The table below lists the transverse speed of sound, density and band gap of 7 crystals that contain yttrium, all calculated with PBEsol in VASP 6.6.1.

```
crystal  structure  transverse speed of sound (km/s)  density (g/cm³)  band gap (eV)
YClO        P4/nmm                               2.9            4.750            4.9
YCuTeO        Pmm2                               2.3            6.041            0.0
Y2AlN3        Immm                               4.3            5.452            0.6
YZr3B8      P6/mmm                               6.2            5.933            0.0
GdY2N3       P-3m1                               4.1            7.190            0.0
Y3ScB8      P6/mmm                               5.8            4.851            0.0
LaY         P4/mmm                               1.9            5.782            0.0
```

Taken side by side, the density and the transverse speed of sound of these crystals scatter without a clear pattern. Sorted from the highest transverse speed of sound to the lowest transverse speed of sound, the list starts with YZr3B8 at 6.2 km/s and ends with LaY at 1.9 km/s.

As a rule, PBEsol underestimates band gaps compared with measurement.